The table lists 15 crystals that contain nitrogen. For each one it gives the Debye temperature and bulk modulus. All values were calculated with WC in SIESTA 5.4.2.

| crystal | structure | elastic Debye temperature (K) | bulk modulus (GPa) |
|---|---|---|---|
| Ti3NbN4 | Pm-3m | 879.4 | 303 |
| ZrHfN2 | P4/mmm | 575.7 | 280 |
| Hf2CN | P4/mmm | 559.6 | 275 |
| Sc2GaN3 | I4/mmm | 788.1 | 206 |
| MgZrN2 | R-3m | 738.4 | 183 |
| MgGeN2 | R-3m | 818.0 | 183 |
| YIn2N3 | P-3m1 | 503.9 | 173 |
| Y2GaN3 | I4/mmm | 584.6 | 161 |
| MgSnN2 | R-3m | 647.3 | 158 |
| Zr2N2O | I4/mmm | 377.2 | 157 |
| GaInN2 | P-4m2 | 442.5 | 149 |
| MgPbN2 | R-3m | 475.4 | 133 |
| InN | zinc blende | 353.4 | 126 |
| Cd3BN3 | P4/mmm | 317.5 | 121 |
| Ca6Sb2AsN | Fm-3m | 342.4 | 49 |

The bulk modulus is highest for Ti3NbN4 (303 GPa) and lowest for Ca6Sb2AsN (49 GPa). As a rule, a higher Debye temperature comes with a higher bulk modulus. There may be exceptions. Not all crystals follow it. MgGeN2 has a higher Debye temperature than ZrHfN2, 818.0 K versus 575.7 K. Its bulk modulus, however, is lower: 183 GPa versus 280 GPa. Compare MgSnN2 with Hf2CN as well. The Debye temperature is 647.3 K for MgSnN2 and 559.6 K for Hf2CN. So MgSnN2 has the higher Debye temperature. But the bulk modulus of MgSnN2 (158 GPa) is lower than that of Hf2CN (275 GPa). This is a further exception. In the series MgGeN2 183 GPa, MgSnN2 158 GPa, MgPbN2 133 GPa, one element is replaced by the next one down its group. Each time, the bulk modulus decreases. The Debye temperature of ZrHfN2 is 575.7 K. That of Y2GaN3 is 584.6 K, almost the same. Still, their bulk modulus values differ clearly: 280 GPa and 161 GPa.